Elastic constant C12, maximum zone-centre phonon frequency without LO shift, shear modulus and formation energy of crystals that contain zirconium

Data: elastic constant C12, maximum zone-centre phonon frequency without LO shift, shear modulus and formation energy of 8 crystals that contain zirconium, each value calculated in MACE with MACE-MPA-0.

| crystal | structure | C12 (GPa) | max. phonon at Γ, no LO shift (cm⁻¹) | shear modulus (GPa) | formation energy (eV/atom) |
|---|---|---|---|---|---|
| Zr5NbN6 | P-3m1 | 169.78 | 478.6 | 116.5 | −1.62 |
| ZrTiMoN3 | I4mm | 253.39 | 545.4 | 101.8 | −1.25 |
| Zr2Hf3O10 | I4/mmm | 269.97 | 691.5 | 96.3 | −3.58 |
| ZrHf2NbO8 | R3m | 167.09 | 607.3 | 95.1 | −3.31 |
| ZrNi3 | Cu3Au type | 126.84 | 232.6 | 88.5 | −0.41 |
| CaLu2ZrCu4 | R-3m | 51.69 | 183.2 | 33.7 | −0.16 |
| ZrZn4As2P2 | P4/mmm | 47.48 | 347.3 | 27.8 | −0.28 |
| Mg7Zr | Fm-3m | 36.99 | 235.3 | 20.2 | 0.04 |

A higher formation energy generally goes with a lower maximum zone-centre phonon frequency without LO shift. ZrTiMoN3 and Zr5NbN6 run against this tendency. ZrTiMoN3 has the higher formation energy, −1.25 eV/atom against −1.62 eV/atom, but its maximum zone-centre phonon frequency without LO shift, 545.4 cm⁻¹, is higher than the 478.6 cm⁻¹ of Zr5NbN6. The highest maximum zone-centre phonon frequency without LO shift belongs to Zr2Hf3O10 (691.5 cm⁻¹), the lowest maximum zone-centre phonon frequency without LO shift to CaLu2ZrCu4 (183.2 cm⁻¹).